The density of states near the Fermi level and substitution energy of 7 point defects in crystals that contain copper are tabulated below. I obtained them from calculations with LDA, carried out in VASP 6.6.1.

```
crystal   crystal structure                                                               defect  DOS within 0.4 eV of the Fermi level (states/eV per atom)  substitution energy (eV)
CuC2S2N2                  –                                    Li-doped, sheet, cell of 35 atoms                                                        0.3                    −1.593
LiNiCu2              P4/mmm                                           Ga-doped, cell of 32 atoms                                                        0.4                    −1.098
Ga2Cu                P4/mmm                                           Li-doped, cell of 24 atoms                                                        0.3                    −0.340
Cr2CuSe4             spinel                                           Co-doped, cell of 28 atoms                                                        0.4                     0.189
CuS2                   Pa-3                                           Se-doped, cell of 24 atoms                                                        0.5                     0.406
CoNiCu2                P4mm  Ir-doped, −3.6% biaxial strain in the (001) plane, cell of 36 atoms                                                        0.9                     0.745
AlCu6Ir                R-3m                                           Cd-doped, cell of 32 atoms                                                        0.5                     1.063
```

Cd-doped AlCu6Ir has the highest substitution energy in the table, at 1.063 eV, and Li-doped CuC2S2N2 the lowest substitution energy, at −1.593 eV. Crystals with a higher substitution energy tend to have a higher density of states near the Fermi level as well, though not in every case. One exception is Li-doped Ga2Cu: its substitution energy is higher than that of Ga-doped LiNiCu2 (−0.340 eV against −1.098 eV), yet its density of states near the Fermi level is lower (0.3 states/eV per atom against 0.4 states/eV per atom).